### The work function and density of states near the Fermi level of films with (110) faces that contain rhodium

The table below lists the work function and density of states near the Fermi level of 13 films with (110) faces that contain rhodium, all calculated with PBE in VASP 6.6.1. For the geometry, the structures were taken as relaxed earlier with PBEsol.

```
crystal,crystal structure,film,work function (eV),DOS within 0.2 eV of the Fermi level (states/eV per atom)
PdPtRh2(110),–,"8 Å, Pt at the surface",5.40,2.0
PdRh(110),–,"8 Å, Pd at the surface",5.09,1.8
AgPdRh2(110),–,"8 Å, Ag at the surface",4.92,1.7
FePdRh2(110),–,"8 Å, Fe at the surface",4.75,1.3
Al2RhOs(110),Heusler,4.2 Å,4.82,1.2
AlFe2Rh(110),–,"8 Å, Rh at the surface",4.59,1.1
AlNiCuRh(110),Pmm2,4.3 Å,4.86,1.0
Ti5Al3Rh2(110),–,"10 Å, Rh at the surface",3.93,1.0
MnRh(110),CsCl type,12.7 Å,4.45,0.9
FeRh(110),CsCl type,12.6 Å,4.79,0.9
YRh(110),CsCl type,9.6 Å,3.56,0.6
Li2GaRh(110),F-43m,4.2 Å,3.39,0.4
Al2CuRh(110),P4/mmm,6.3 Å,4.67,0.4
```

One trend stands out: when the density of states near the Fermi level is higher, the work function is in most cases larger too. Not every pair follows it. Compare FePdRh2(110) and AlNiCuRh(110): the density of states near the Fermi level of FePdRh2(110) is 1.3 states/eV per atom, that of AlNiCuRh(110) is 1.0 states/eV per atom, but for the work function we find 4.75 eV for FePdRh2(110) and 4.86 eV for AlNiCuRh(110), so the work function of FePdRh2(110) is smaller. Here is another way to group the data. Taking only the 4 crystals that contain palladium, the mean work function is 5.04 eV. All the others give 4.34 eV.